### Mean nearest-neighbour distance and work function of films that contain cobalt

For each of 10 films that contain cobalt, the mean nearest-neighbour distance and work function were calculated using PBEsol as implemented in CP2K 2026.2, and the results are collected in the following table.

```
crystal             crystal structure                     film  mean nearest-neighbour distance (Å)  work function (eV)
ZrTiCoSi2(100)                  I-4m2                    3.8 Å                               2.4202               3.756
Co2SiGe(001)                     P2_1                    9.1 Å                               2.2788               4.316
CoWP(001)                        Pnma                   13.4 Å                               2.2409               4.434
Al3Co(110)                     P4/mmm                    7.8 Å                               2.4970               4.510
CoAgAs4(010)                   P2_1/c                    6.0 Å                               2.3070               4.645
CoNiSi4(11-20)                   R-3m                    3.8 Å                               2.2936               4.718
CoNiAs2(001)                     Pnnm                    7.2 Å                               2.3209               4.864
Co2NiSi6(100)                    Immm                    5.6 Å                               2.2962               4.967
CoPdO2(100)                      R-3m                    4.8 Å                               1.8840               5.039
Co2Ir7Ru5Si14(110)                  –  15 Å, Co at the surface                               2.4465               5.110
```

The values of work function span the interval between 3.756 eV, for ZrTiCoSi2(100), and 5.110 eV, for Co2Ir7Ru5Si14(110). The data do not reveal any clear connection between the mean nearest-neighbour distance and the work function.